**Computed change in volume per atom, substitution energy and distance to the site's neighbours for a set of rhenium-doped crystals**

Every value in the table below is a calculated one: MACE 0.3.16 was used with MACE-MPA-0 to obtain the change in volume per atom, substitution energy and distance to the site's neighbours of 10 rhenium-doped crystals.

```json
[
  {"crystal": "Ni", "crystal structure": "fcc", "defect": "Re-doped, cell of 27 atoms", "change in volume (%)": 1.488, "substitution energy (eV)": 0.1, "mean distance to neighbours (Å)": 2.504},
  {"crystal": "WSi2", "crystal structure": "I4/mmm", "defect": "Re-doped, cell of 27 atoms", "change in volume (%)": -0.322, "substitution energy (eV)": 0.1, "mean distance to neighbours (Å)": 2.616},
  {"crystal": "Co", "crystal structure": "hcp", "defect": "Re-doped, cell of 36 atoms", "change in volume (%)": 0.703, "substitution energy (eV)": 0.4, "mean distance to neighbours (Å)": 2.518},
  {"crystal": "W2MoSi6", "crystal structure": "C222", "defect": "Re-doped, cell of 36 atoms", "change in volume (%)": -0.234, "substitution energy (eV)": 0.8, "mean distance to neighbours (Å)": 2.624},
  {"crystal": "SrCaOsH6", "crystal structure": "F-43m", "defect": "Re-doped, cell of 36 atoms", "change in volume (%)": 0.233, "substitution energy (eV)": 1.5, "mean distance to neighbours (Å)": 1.781},
  {"crystal": "InP", "crystal structure": "zinc blende", "defect": "Re-doped, cell of 32 atoms", "change in volume (%)": -1.954, "substitution energy (eV)": 1.7, "mean distance to neighbours (Å)": 2.356},
  {"crystal": "SiGe", "crystal structure": "zinc blende", "defect": "Re-doped, cell of 54 atoms", "change in volume (%)": 0.919, "substitution energy (eV)": 3.4, "mean distance to neighbours (Å)": 2.422},
  {"crystal": "GaN", "crystal structure": "wurtzite", "defect": "Re-doped, cell of 36 atoms", "change in volume (%)": 1.179, "substitution energy (eV)": 5.2, "mean distance to neighbours (Å)": 2.031},
  {"crystal": "SrTiO3", "crystal structure": "I4/mcm", "defect": "Re-doped, cell of 40 atoms", "change in volume (%)": 0.843, "substitution energy (eV)": 5.3, "mean distance to neighbours (Å)": 1.981},
  {"crystal": "ZrO2", "crystal structure": "P4_2/nmc", "defect": "Re-doped, cell of 48 atoms", "change in volume (%)": -1.265, "substitution energy (eV)": 7.4, "mean distance to neighbours (Å)": 1.928}
]
```

In this table the substitution energy and the change in volume per atom show no clear relation to each other. Of all the crystals in the table, Re-doped Ni has the largest change in volume per atom, at 1.488 %, and Re-doped InP the smallest change in volume per atom, at −1.954 %.

Each defect here is neutral, and its energy is counted for atoms exchanged with the pure elements.